## Calculated maximum lasting d-shell moment, maximum instantaneous d-shell moment and Sommerfeld coefficient of crystals that contain indium

Listed: 17 crystals that contain indium, with their maximum lasting d-shell moment, maximum instantaneous d-shell moment and Sommerfeld coefficient from PBEsol+DMFT calculations in w2dynamics 1.1.5 on the bands of Quantum ESPRESSO 7.5. Structural relaxation was done separately, with r2SCAN. DMFT describes the paramagnet at 600 K.

```
crystal      structure  max. lasting moment of a d shell (μB)  max. instantaneous moment of a d shell (μB)  Sommerfeld coefficient γ (mJ/(K²·mol of atoms))
InAu2Pd         P4/mmm                                  0.013                                         0.64                                              0.9
InCuPd2         I4/mmm                                  0.000                                         0.66                                              0.6
InNi         CsCl type                                  0.045                                         0.93                                              1.2
In6Ni           P4/mmm                                  0.054                                         0.94                                              1.1
InNi3Sn2        P6/mmm                                  0.036                                         0.96                                              0.9
In2Ni3Sb        P6/mmm                                  0.073                                         0.97                                              1.7
InNiAu2          I-4m2                                  0.152                                         0.98                                              1.9
ZrInNi4          F-43m                                  0.089                                         1.02                                              3.1
In2Rh     antifluorite                                  0.035                                         1.11                                              1.2
In2Ru             Fddd                                  0.050                                         1.48                                              0.2
Co3InN           Pm-3m                                  0.568                                         1.50                                              7.1
LuInCo2           Pmma                                  0.910                                         1.62                                             13.9
Ti2In         P6_3/mmc                                  0.472                                         1.70                                              5.5
Ti2In5          P4/mbm                                  0.411                                         1.70                                              2.2
Nb15In           Pm-3m                                  0.133                                         1.75                                              3.1
InMo            P4/nmm                                  0.080                                         1.76                                              1.3
V2InN         P6_3/mmc                                  0.302                                         1.87                                              2.4
```

Maximum lasting d-shell moment: maximum 0.910 μB (LuInCo2), minimum 0.000 μB (InCuPd2). The Sommerfeld coefficient tends to be larger where the maximum lasting d-shell moment is larger. Counterexample: In2Ru and In2Rh. Maximum lasting d-shell moment: 0.050 μB and 0.035 μB. Sommerfeld coefficient: 0.2 mJ/(K²·mol of atoms) and 1.2 mJ/(K²·mol of atoms). So In2Ru has the larger maximum lasting d-shell moment and yet the smaller Sommerfeld coefficient.